Bulk modulus, volume per atom and density in elemental crystals, calculated values

The bulk modulus, volume per atom and density shown for these 14 elemental crystals come from r2SCAN calculations run in GPAW.

| crystal | bulk modulus (GPa) | volume per atom (Å³) | density (g/cm³) |
|---|---|---|---|
| K (bcc) | 3.7 | 74.032 | 0.88 |
| Li (bcc) | 13.2 | 21.153 | 0.54 |
| La (fcc) | 22.0 | 37.033 | 6.23 |
| La (hcp) | 24.6 | 37.993 | 6.07 |
| In (I4/mmm) | 43.7 | 26.165 | 7.29 |
| Te (Pm-3m) | 54.7 | 32.189 | 6.58 |
| As (Pm-3m) | 90.5 | 19.814 | 6.28 |
| Al (I4/mmm) | 91.9 | 15.971 | 2.81 |
| S (Pm-3m) | 92.8 | 16.926 | 3.15 |
| Si (diamond) | 96.5 | 20.225 | 2.31 |
| Ir (fcc) | 364.7 | 14.230 | 22.43 |
| C (R-3) | 380.3 | 5.608 | 3.56 |
| C (P4_32_12) | 414.1 | 5.593 | 3.57 |
| C (diamond) | 454.4 | 5.625 | 3.55 |

The bulk modulus mostly falls as the volume per atom rises across the table. One exception is La (hcp). It has a larger volume per atom than Li, 37.993 Å³ against 21.153 Å³, but a higher bulk modulus, 24.6 GPa against 13.2 GPa.